This table holds calculated substitution energy and distance to the site's neighbours for 8 point defects in crystals that contain sulfur. The calculations used PET-OMat-S and were run in UPET 0.3.1.

<table>
<tr><th>crystal</th><th>crystal structure</th><th>defect</th><th>substitution energy (eV)</th><th>mean distance to neighbours (Å)</th></tr>
<tr><td>InBi2SbTe4S2</td><td>–</td><td>Zr-doped, sheet, cell of 20 atoms</td><td>-2.28</td><td>2.791</td></tr>
<tr><td>Nb3S4</td><td>P6_3/m</td><td>Ti-doped, cell of 28 atoms</td><td>-0.68</td><td>2.625</td></tr>
<tr><td>NiS</td><td>rock salt</td><td>Cu-doped, cell of 28 atoms</td><td>0.09</td><td>2.469</td></tr>
<tr><td>BeCd3S4</td><td>P-43m</td><td>Te-doped, cell of 32 atoms</td><td>0.88</td><td>2.480</td></tr>
<tr><td>Hg2SeS</td><td>P3m1</td><td>Sb-doped, cell of 36 atoms</td><td>1.20</td><td>2.735</td></tr>
<tr><td>AlMo4S8</td><td>F-43m</td><td>Sb-doped, cell of 26 atoms</td><td>2.51</td><td>2.660</td></tr>
<tr><td>Be3Te2S</td><td>Cc</td><td>B-doped, cell of 36 atoms</td><td>2.69</td><td>1.994</td></tr>
<tr><td>ZnGa2S4</td><td>I-4</td><td>Sb-doped, cell of 35 atoms</td><td>2.76</td><td>2.676</td></tr>
</table>

In this set, Zr-doped InBi2SbTe4S2 has the largest distance to the site's neighbours and B-doped Be3Te2S the smallest distance to the site's neighbours, with values of 2.791 Å and 1.994 Å. The distance to the site's neighbours does not follow the substitution energy in any clear way here. The defects are neutral, and their energies are for atoms exchanged with the pure elements.